## Density, band gap and mean nearest-neighbour distance for a set of crystals of space group R3m

r2SCAN calculations in VASP 6.6.1 give the density, band gap and mean nearest-neighbour distance of the 20 crystals of space group R3m listed here. The mean atomic mass needs no calculation beyond the formula.

| crystal | mean atomic mass (u) | density (g/cm³) | band gap (eV) | mean nearest-neighbour distance (Å) |
|---|---|---|---|---|
| Cs3RbLi2In2Cl12 | 57.7 | 3.4 | 3.989 | 2.75 |
| Cs3RbLi2In2Br12 | 84.3 | 4.3 | 2.751 | 2.93 |
| InGe3H3O6 | 33.2 | 3.9 | 2.489 | 1.41 |
| CaSnO2 | 47.7 | 4.7 | 2.147 | 2.17 |
| MgZnCd2S4 | 55.3 | 4.0 | 2.075 | 2.43 |
| Cs3RbLi2In2I12 | 112.5 | 4.4 | 1.460 | 3.16 |
| K4HgAsP | 66.1 | 3.0 | 1.176 | 2.95 |
| HfSeS | 96.5 | 6.6 | 0.624 | 2.58 |
| GaBAs2 | 57.6 | 5.3 | 0.602 | 2.18 |
| LaLuCO | 85.5 | 8.6 | 0.390 | 2.47 |
| Ti2TaNbC4 | 52.2 | 8.1 | 0.000 | 2.20 |
| Zr2Ti2CN3 | 41.5 | 6.3 | 0.000 | 2.20 |
| In7Sb2P5 | 85.9 | 5.0 | 0.000 | 2.59 |
| InCdBiTe | 141.0 | 6.3 | 0.000 | 2.88 |
| AlSbAsP | 63.7 | 4.0 | 0.000 | 2.50 |
| Al3InBAs5 | 58.1 | 4.3 | 0.000 | 2.37 |
| Ta2Si3C5 | 50.6 | 6.8 | 0.000 | 1.81 |
| In5Sb2P3 | 91.1 | 5.2 | 0.000 | 2.63 |
| Bi5Sb3 | 176.3 | 8.4 | 0.000 | 3.01 |
| CdHgTeS | 118.2 | 6.5 | 0.000 | 2.64 |

In most cases, the crystals with the larger mean nearest-neighbour distance also have the higher mean atomic mass. One exception is Cs3RbLi2In2Cl12. Its mean nearest-neighbour distance is larger than that of LaLuCO, 2.75 Å against 2.47 Å, but its mean atomic mass is lower, 57.7 u against 85.5 u. K4HgAsP and HfSeS also run against the tendency, since the mean nearest-neighbour distance is larger for K4HgAsP (2.95 Å against 2.58 Å) but the mean atomic mass of K4HgAsP (66.1 u) is lower than that of HfSeS (96.5 u). In the series Cs3RbLi2In2Cl12 2.75 Å, Cs3RbLi2In2Br12 2.93 Å, Cs3RbLi2In2I12 3.16 Å, one element moves down its group and the mean nearest-neighbour distance rises at each step.